## Band gap and mean nearest-neighbour distance of crystals that contain zinc

Listed here are 10 crystals that contain zinc together with their band gap and mean nearest-neighbour distance. The values were computed with r2SCAN in the unnamed code. Not all of these crystals are known to be obtainable. Such calculations cannot decide this, and some exist only in calculation.

```
crystal      structure  band gap (eV)  mean nearest-neighbour distance (Å)
Mg5ZnO6           Amm2          2.756                                 2.01
ZnAu2SnTe4       I-42m          0.000                                 2.71
ZnO           P6_3/mmc          1.487                                 1.97
Mg5Zn3            Amm2          0.000                                 2.90
Zn6Te2Se3S          P1          0.945                                 2.48
Cu2ZnSnS4        P-42m          0.192                                 2.32
Zn2Cd3O5          R-3m          0.451                                 2.24
ZnHgSe2         P6_3mc          0.255                                 2.51
Zr4Ti4ZnAg3       I4mm          0.000                                 2.84
ZnCd3Se4          R-3m          0.000                                 2.78
```

Of all entries, Mg5Zn3 has the largest mean nearest-neighbour distance (2.90 Å) and ZnO the smallest (1.97 Å). As a tendency, the crystals whose mean nearest-neighbour distance is larger show a smaller band gap. Compared with ZnO, Mg5ZnO6 has a larger mean nearest-neighbour distance, 2.01 Å against 1.97 Å. Its band gap, however, is larger: 2.756 eV against 1.487 eV.